## Crystals that contain strontium and their calculated volume per atom and density

Below are the volume per atom and density of 11 crystals that contain strontium. They were calculated with PET-MAD-S 1.6+D3(BJ). The program was UPET. Mean atomic mass comes directly from the formula. The calculations do not produce it.

<table>
<tr><th>crystal</th><th>structure</th><th>volume per atom (Å³)</th><th>mean atomic mass (u)</th><th>density (g/cm³)</th></tr>
<tr><td>SrPbF4</td><td>P4/nmm</td><td>16.0</td><td>61.8</td><td>6.4</td></tr>
<tr><td>Sr2AlSbO6</td><td>Fm-3m</td><td>11.6</td><td>42.0</td><td>6.0</td></tr>
<tr><td>SrZrAl2O6</td><td>P4/mmm</td><td>9.9</td><td>32.9</td><td>5.5</td></tr>
<tr><td>SrPbBr4</td><td>P4/nmm</td><td>32.1</td><td>102.4</td><td>5.3</td></tr>
<tr><td>SrTiO3</td><td>P4mm</td><td>11.8</td><td>36.7</td><td>5.2</td></tr>
<tr><td>SrTiO3</td><td>Amm2</td><td>11.8</td><td>36.7</td><td>5.2</td></tr>
<tr><td>SrV2O6</td><td>Fm-3m</td><td>11.5</td><td>31.7</td><td>4.6</td></tr>
<tr><td>SrCaScVO6</td><td>I-4</td><td>11.7</td><td>32.0</td><td>4.5</td></tr>
<tr><td>SrPbCl4</td><td>P4/nmm</td><td>27.2</td><td>72.8</td><td>4.4</td></tr>
<tr><td>Sr2SeS</td><td>P4/nmm</td><td>28.7</td><td>71.6</td><td>4.1</td></tr>
<tr><td>Sr3P4</td><td>Fdd2</td><td>25.5</td><td>55.3</td><td>3.6</td></tr>
</table>

No crystal in the table has a volume per atom above that of SrPbBr4, which is 32.1 Å³. None has a volume per atom below that of SrZrAl2O6, which is 9.9 Å³. As a rule, a higher mean atomic mass goes with a larger volume per atom in this table.

Sr2AlSbO6 and SrTiO3 (P4mm) form an exception. Sr2AlSbO6 has the higher mean atomic mass of the two, with 42.0 u against 36.7 u. Its volume per atom, however, is smaller, with 11.6 Å³ against 11.8 Å³. In the series SrPbF4 16.0 Å³, SrPbCl4 27.2 Å³, SrPbBr4 32.1 Å³, one element is replaced by the next one down its group. The volume per atom increases with each step. The 6 crystals that contain oxygen have a mean volume per atom of 11.4 Å³. The remaining crystals have a mean of 25.9 Å³.